**Band gaps of crystals of four elements, calculated values**

For 6 crystals of four elements, we calculated the band gaps with sX-LDA, using VASP 6.6.1. The results are given below. The calculations start from structures previously relaxed with r2SCAN+D3(BJ). The mean atomic mass follows from the formula alone and does not depend on the calculations.

\begin{tabular}{lrrr}
\hline
crystal & structure & mean atomic mass (u) & band gap (eV) \\
\hline
In3BSb2N2 & Pm & 78.4 & 0.000 \\
Ga3BSb2N2 & Pm & 61.4 & 0.000 \\
InBAsN & Amm2 & 53.6 & 1.479 \\
Al3BSb2N2 & Pm & 45.4 & 0.000 \\
GaBAsN & Amm2 & 42.4 & 1.999 \\
AlBAsN & Amm2 & 31.7 & 1.915 \\
\hline
\end{tabular}

Along the series AlBAsN 1.915 eV, GaBAsN 1.999 eV, InBAsN 1.479 eV, the band gap changes direction as the element moves down its group. A larger band gap is, in most cases, accompanied by a lower mean atomic mass.

InBAsN departs from this trend. Its band gap is larger than that of Al3BSb2N2 (1.479 eV against 0.000 eV), yet its mean atomic mass is higher (53.6 u against 45.4 u). Crystals that contain antimony, 3 in number, have a mean band gap of 0.000 eV, whereas the others have one of 1.798 eV.